### Mean nearest-neighbour distance, formation energy and density of crystals that contain molybdenum

For 10 crystals that contain molybdenum, the mean nearest-neighbour distance, formation energy and density were calculated with PBE using VASP 6.6.1, and the results are collected below.

```
crystal               mean nearest-neighbour distance (Å)  formation energy (eV/atom)  density (g/cm³)
NbRuMo2O10 (P4mm)                                  1.8169                       -1.91              4.7
MoGeO4 (Cmmm)                                      1.9361                       -1.69              6.1
WMoCO (P3m1)                                       2.0181                       -0.28             10.4
VMoC2 (Pmma)                                       2.1470                       -0.11              7.1
TaNb3Mo2C3 (P3m1)                                  2.1607                       -0.45              9.3
ZrMo2N3 (P6_3/mmc)                                 2.1685                       -0.65              8.4
Ba2VMoO6 (P4/mmm)                                  2.1722                       -2.57              6.6
W2MoSi3Ge3 (C2)                                    2.6199                       -0.10              9.7
Zr3Mo2Si3 (P6_3/mcm)                               2.6861                       -0.72              6.7
W6Mo (R-3)                                         2.7525                        0.00             17.7
```

Of all the crystals listed, W6Mo comes out with the highest formation energy (0.00 eV/atom), while Ba2VMoO6 has the lowest (-2.57 eV/atom). A higher formation energy tends to come with a higher density in this table. VMoC2 and TaNb3Mo2C3 go against this: VMoC2 has a formation energy of -0.11 eV/atom and TaNb3Mo2C3 one of -0.45 eV/atom, but the density is 7.1 g/cm³ for VMoC2 and 9.3 g/cm³ for TaNb3Mo2C3, so that of VMoC2 is lower.